**Minimum direct gaps across crystals that contain lithium**

The table below collects the minimum direct gaps for 15 crystals that contain lithium, computed with HSE06@PBE in GPAW. For the structures, we used ones already relaxed with PBEsol, a separate method from the one used here. As for the mean atomic mass, that's read straight off the formula rather than computed.

```
crystal                mean atomic mass (u)  minimum direct gap (eV)
LiAgTe (half-Heusler)                 80.80                     1.64
Li4PbSe2I2 (P4/mmm)                   71.86                     1.42
Li2TlBiCl6 (Fm-3m)                    63.99                     1.86
BaLiP (P-62m)                         58.41                     1.46
KLiTa2O6 (Cmmm)                       50.39                     4.21
LiTaO3 (Pnma)                         47.18                     4.48
Li2MgTa2O7 (I4/mmm)                   42.67                     4.62
LiNbO2 (P6_3/mmc)                     32.96                     2.43
Li4Cd2SiGeO8 (Pm)                     30.08                     4.63
LiNbO3 (R3m)                          29.57                     5.55
Li2NbAsO6 (R3)                        27.77                     4.93
LiGaO2 (P4_12_12)                     27.17                     5.05
Li5NbO5 (C2/m)                        18.87                     5.21
Li3TlH8N4 (I-4)                       18.08                     2.70
LiC (I4_1/acd)                         9.48                     4.54
```

- Nothing in the table has a minimum direct gap above that of LiNbO3, 5.55 eV, or below that of Li4PbSe2I2, 1.42 eV.
- Broadly, crystals with a higher mean atomic mass have a smaller minimum direct gap, though not every pair follows this.
- One exception is Li4Cd2SiGeO8 against Li3TlH8N4: Li4Cd2SiGeO8 has the higher mean atomic mass (30.08 u against 18.08 u), yet its minimum direct gap is larger, 4.63 eV against 2.70 eV.
- Next, LiNbO3 and LiC give us one more exception. Even though LiNbO3 has the higher mean atomic mass (29.57 u, compared with 9.48 u for LiC), the minimum direct gap of LiNbO3 is larger, at 5.55 eV against 4.54 eV.